### Computed values of volume per atom and c-axis product of resistivity and mean free path for crystals that contain iridium

The table below lists the volume per atom and c-axis product of resistivity and mean free path of 11 crystals that contain iridium, as calculated with PBEsol in VASP.

| crystal | structure | volume per atom (Å³) | c-axis product of resistivity and mean free path (×10⁻¹⁶ Ω m²) |
|---|---|---|---|
| Al3NiCuIr | P4mm | 12.7 | 35.4 |
| Al2RhIr | P4/mmm | 13.3 | 20.3 |
| ScIrSi3 | I4mm | 16.1 | 19.8 |
| Ag2PtIr | P4/mmm | 15.5 | 15.5 |
| NiCuIrRu | P4mm | 12.4 | 15.2 |
| TiCoIr2 | P4mm | 13.5 | 14.4 |
| TaRhIr2 | P4/mmm | 14.5 | 13.0 |
| CuPtIrRu | P4mm | 13.5 | 11.9 |
| Ni2Ir2SiGe | P4mm | 12.6 | 9.9 |
| Ir3Mo | P-6m2 | 14.3 | 8.6 |
| RhIr | P4/mmm | 13.8 | 3.8 |

At the upper end of the range of volumes per atom stands ScIrSi3 with 16.1 Å³, and at the lower end NiCuIrRu with 12.4 Å³. Within this set, the volume per atom does not follow the c-axis product of resistivity and mean free path in any recognizable way. Averaged over the 3 crystals that contain nickel, the volume per atom is 12.6 Å³. For the remaining crystals the average is 14.3 Å³.